# Crystals that contain silicon: calculated minimum direct gap, mean nearest-neighbour distance and formation energy

We consider 17 crystals that contain silicon. Their minimum direct gap, mean nearest-neighbour distance and formation energy were calculated at the PBEsol level with VASP 6.6.1 and are listed in the table. The mean atomic mass is given for reference and follows from the formula, not from the calculations.

| crystal | structure | mean atomic mass (u) | minimum direct gap (eV) | mean nearest-neighbour distance (Å) | formation energy (eV/atom) |
|---|---|---|---|---|---|
| HfSi2PbO8 | I-4m2 | 47.49 | 1.360 | 1.73 | -2.56 |
| Si14GeSn | P-4m2 | 36.53 | 0.177 | 2.37 | 0.05 |
| HfSi2C3 | I-4m2 | 45.12 | 0.250 | 1.95 | -0.05 |
| SiGe7 | Cm | 67.06 | 0.197 | 2.43 | 0.00 |
| ZrSiO4 | C2/m | 30.55 | 4.343 | 1.76 | -3.07 |
| ZrHf2SiO8 | P-4m2 | 50.36 | 1.844 | 1.98 | -3.12 |
| ZrHfSi2O8 | P2 | 37.82 | 3.401 | 1.82 | -3.02 |
| LaAlSi2O7 | C2 | 30.37 | 4.707 | 1.72 | -3.09 |
| BaSr3Si4N8 | Cm | 39.04 | 2.761 | 1.95 | -1.31 |
| GaAuSiSe4 | I-4 | 87.24 | 1.065 | 2.36 | -0.35 |
| Hf3Si3N8 | C2 | 52.27 | 1.748 | 1.80 | -1.35 |
| Mg2SiSnO6 | Cc | 29.14 | 2.201 | 1.84 | -2.43 |
| WSi3Pb3O12 | R3 | 56.93 | 3.791 | 1.78 | -2.21 |
| Si3Ge5 | R3m | 55.93 | 0.610 | 2.40 | 0.01 |
| CdAg2SiTe4 | I-4 | 108.33 | 0.535 | 2.63 | -0.12 |
| Cd4SiGeO8 | P2/m | 48.45 | 0.788 | 1.98 | -1.57 |
| SnSiO4 | P-3m1 | 35.13 | 1.821 | 1.73 | -1.90 |

In general, the formation energy is lower where the minimum direct gap is larger, with some exceptions. An example that departs from the trend is BaSr3Si4N8. Its minimum direct gap of 2.761 eV lies above the 1.360 eV of HfSi2PbO8, yet its formation energy is higher: -1.31 eV/atom against -2.56 eV/atom. A mean minimum direct gap of 0.443 eV is found for the 4 crystals that contain germanium, compared with 2.294 eV for the rest.